We calculated the mean nearest-neighbour distance, density and formation energy for 19 crystals of two elements with PET-OMAD-S in UPET 0.3.1, and the results are listed below. Unlike the other columns, the mean atomic mass is not calculated from the crystal structure but from the formula alone.

| crystal | structure | mean nearest-neighbour distance (Å) | density (g/cm³) | formation energy (eV/atom) | mean atomic mass (u) |
|---|---|---|---|---|---|
| AuSn3 | Fm-3m | 3.13 | 9.69 | 0.033 | 138.28 |
| TiGa3 | I4/mmm | 2.65 | 7.01 | -0.431 | 64.26 |
| Ge2Sn | C2/m | 2.52 | 5.51 | 0.033 | 87.99 |
| V2N | R-3m | 1.97 | 6.24 | -1.021 | 38.63 |
| Ti5Ta | P-62m | 2.86 | 6.89 | 0.030 | 70.05 |
| TaS | WC type | 2.49 | 11.78 | -0.860 | 106.50 |
| Ti2Ir | I4/mcm | 2.62 | 9.73 | -0.563 | 95.98 |
| GaN | NiAs type | 2.13 | 7.21 | -0.041 | 41.87 |
| Si5Sn | P2/m | 2.39 | 3.26 | 0.076 | 43.19 |
| Si13Ge | R3 | 2.35 | 2.57 | 0.002 | 31.27 |
| TaB2 | P6/mmm | 2.00 | 12.41 | -0.719 | 67.52 |
| Al3Pd2 | P-3m1 | 2.53 | 6.19 | -0.785 | 58.76 |
| ReC2 | P6_3/mmc | 2.09 | 12.67 | 1.262 | 70.08 |
| Si2B13 | R-3m | 1.79 | 2.42 | 0.257 | 13.11 |
| AlPt3 | I4/mcm | 2.65 | 17.51 | -0.709 | 153.06 |
| AgW4 | I4/m | 2.72 | 17.56 | 0.421 | 168.65 |
| Sn5Bi3 | R3m | 3.11 | 8.45 | 0.020 | 152.56 |
| AlW | P3m1 | 2.75 | 11.27 | 0.126 | 105.41 |
| Cu2Te | antifluorite | 2.63 | 7.55 | 0.160 | 84.90 |

There is a tendency here: a higher mean atomic mass usually goes along with a larger mean nearest-neighbour distance. The trend is not followed by TaS and Ti5Ta. The mean atomic mass of TaS is higher (106.50 u, against 70.05 u for Ti5Ta), while the mean nearest-neighbour distance of TaS, at 2.49 Å, is smaller than the 2.86 Å of Ti5Ta.

Ti5Ta and ReC2 have nearly the same mean atomic mass (70.05 u and 70.08 u), but clearly different values of the mean nearest-neighbour distance: 2.86 Å and 2.09 Å. Of all the crystals in the table, AuSn3 has the largest mean nearest-neighbour distance, 3.13 Å, and Si2B13 has the smallest, 1.79 Å.